For 8 films that contain germanium, the electron affinity, ionisation energy and band gap were calculated with vdW-DF2, using SIESTA, and are listed below. Before these calculations, all structures had been relaxed with PBE.

```
crystal,crystal structure,film,electron affinity (eV),ionisation energy (eV),band gap (eV)
GeSnO4(010),Cmmm,13.3 Å,7.0,7.7,0.628
ZnGeN2(11-20),R3m,6.4 Å,5.2,5.9,0.698
SiGe(001),Pmma,"22.4 Å, H-capped",4.2,4.9,0.715
TiGeO4(010),Cmmm,16.3 Å,6.9,7.9,0.936
GeSnS2(010),Cm,4.0 Å,3.8,5.0,1.207
ZnGeSeC(11-20),R3m,3.5 Å,3.7,5.3,1.572
SiGe2(100),I-4m2,"4.0 Å, H-capped",3.3,5.3,1.969
SiGeO4(110),C222_1,5.1 Å,4.7,8.7,4.064
```

The band gap is largest for SiGeO4(110), at 4.064 eV, and smallest for GeSnO4(010), at 0.628 eV. As a tendency, the crystals with the larger electron affinities have the smaller band gaps. The tendency does not hold for SiGeO4(110) compared with GeSnS2(010). Although the electron affinity of SiGeO4(110) is larger, at 4.7 eV against 3.8 eV, its band gap of 4.064 eV is larger than the 1.207 eV of GeSnS2(010). The mean band gap is 2.249 eV among the 3 crystals that contain silicon and 1.008 eV among the others.